For 9 point defects in crystals that contain copper, the distance to the site's neighbours and change in volume per atom were calculated with SevenNet-0 using SevenNet, and the results are given below.

| crystal | crystal structure | defect | mean distance to neighbours (Å) | change in volume (%) |
|---|---|---|---|---|
| CuAg2Sn | Pmmn | 12.5% In | 2.93 | -0.291 |
| AlCu | C2/m | 6.67% Sn | 2.83 | 2.262 |
| Ni2CuAuSn4 | P2/m | Ga-doped, cell of 32 atoms | 2.78 | 2.194 |
| Cu | P6_3/mmc | 6.25% Zn | 2.58 | 1.179 |
| Cu2GeS3 | Imm2 | Sb-doped, cell of 30 atoms | 2.56 | 2.366 |
| Al4CuRh | I422 | Mn-doped, cell of 24 atoms | 2.55 | 0.148 |
| NiCu | WC type | 8.33% Co | 2.50 | -0.305 |
| AlGaCu2O4 | P-3m1 | Na-doped, cell of 32 atoms | 2.08 | 1.626 |
| CuPN2 | I-42d | Sn-doped, cell of 40 atoms | 2.05 | 3.920 |

The change in volume per atom ranges from -0.305 % for NiCu with 8.33% Co to 3.920 % for Sn-doped CuPN2. In this table, the change in volume per atom does not follow the distance to the site's neighbours in any clear way. The distance to the site's neighbours of Sb-doped Cu2GeS3 is 2.56 Å and that of Mn-doped Al4CuRh is 2.55 Å, so the two are close in this respect. Their change in volume per atom, however, is 2.366 % and 0.148 % respectively.